**Calculated densities across crystals of four elements**

Here are 13 crystals of four elements with their densities. None of these numbers were measured. They come from PBEsol calculations run in VASP 6.6.1. One column needs no calculation. The mean atomic mass comes straight from the formula.

\begin{tabular}{lrrr}
\hline
crystal & structure & mean atomic mass (u) & density (g/cm³) \\
\hline
Li4SiCS6 & C2 & 21.7 & 1.96 \\
Na4Mg2SeS3 & Amm2 & 31.6 & 2.07 \\
NaYSO & P3m1 & 40.0 & 2.67 \\
AlGaIn2N4 & I-4 & 47.8 & 6.11 \\
Al2GaBAs4 & Cm & 54.3 & 4.42 \\
Al2In3As2P3 & Imm2 & 64.1 & 4.38 \\
GaInBi2O6 & P-3m1 & 69.8 & 7.84 \\
Lu2Al2SiGe & Imm2 & 84.1 & 7.26 \\
Zn6Te4SeS & C2 & 84.5 & 5.52 \\
In4SbAsP2 & P-4m2 & 89.7 & 5.27 \\
Ta4V6SiPb & P-3m1 & 105.4 & 11.53 \\
LiPdRhBi & F-43m & 106.3 & 11.03 \\
Mg2CdHgTe4 & Cm & 109.0 & 5.34 \\
\hline
\end{tabular}

Ta4V6SiPb has the highest density in the table, at 11.53 g/cm³. Li4SiCS6 has the lowest, at 1.96 g/cm³. In most cases, the crystal with the higher density also has the higher mean atomic mass. GaInBi2O6 and Mg2CdHgTe4 go against the trend. The density is 7.84 g/cm³ for GaInBi2O6 and 5.34 g/cm³ for Mg2CdHgTe4. But the mean atomic mass is 69.8 u for GaInBi2O6 and 109.0 u for Mg2CdHgTe4, so it is lower for GaInBi2O6. In Mg2CdHgTe4, the atoms are heavier than in GaInBi2O6. On that basis alone, Mg2CdHgTe4 would be the denser material. But its atoms spread out over 33.883 Å³ each, against 14.791 Å³ in GaInBi2O6. So Mg2CdHgTe4 is less dense.